Below are 9 crystals of four elements. We calculated their net spin moments per atom with r2SCAN, using VASP. The structures used here come from an earlier relaxation with PBE+U, which is another method. The mean atomic mass is taken from the formula. It is not a result of the calculations.

| crystal | structure | mean atomic mass (u) | net moment per atom (μB) |
|---|---|---|---|
| Ba2CaCr2O7 | Cmcm | 44.2 | 0.333 |
| Ba3CaCr4O12 | P1 | 42.6 | 0.400 |
| RbV3Ge2O9 | P6_3/mmc | 35.2 | 0.400 |
| SrCaCr4O8 | Immm | 33.1 | 0.857 |
| K2CoNiF6 | Fm-3m | 31.0 | 0.100 |
| LiMnCu2F7 | P-1 | 29.3 | 0.000 |
| RbMg3NiF9 | P-6c2 | 27.7 | 0.143 |
| CaCoCO4 | Ccc2 | 25.0 | 0.000 |
| Na2MnC2O6 | P2_1/c | 20.1 | 0.000 |

As a rule, a higher mean atomic mass comes with a larger net spin moment per atom. There may be exceptions. Take Ba2CaCr2O7 and SrCaCr4O8. The mean atomic mass of Ba2CaCr2O7 is higher (44.2 u vs. 33.1 u), but its net spin moment per atom is smaller (0.333 μB vs. 0.857 μB). This goes against the trend. Group the crystals by whether they contain chromium. The 3 that do have a mean net spin moment per atom of 0.530 μB. Those that do not have a mean of 0.107 μB.